Calculations with PBE, run in VASP, gave the volume per atom and formation energy of 7 crystals of space group Amm2 that contain carbon, which are listed in the table.

```
crystal     volume per atom (Å³)  formation energy (eV/atom)
Hf3Nb5C2N6                  11.3                       −1.20
Nb3Mo2C2N3                  10.8                       −0.71
LaNiC2                      14.0                       −0.32
TaNb4C5                     11.6                       −0.21
LaTbMn8C2                   13.6                        0.02
Si15C                       19.0                        0.09
V3Fe3C4                      9.2                        0.19
```

Of the crystals in the table, Si15C had the largest volume per atom, at 19.0 Å³, and V3Fe3C4 the smallest volume per atom, at 9.2 Å³. The values did not reveal any clear link between the formation energy and the volume per atom. The 3 crystals that contain niobium had a mean volume per atom of 11.2 Å³, against 13.9 Å³ for the remaining crystals.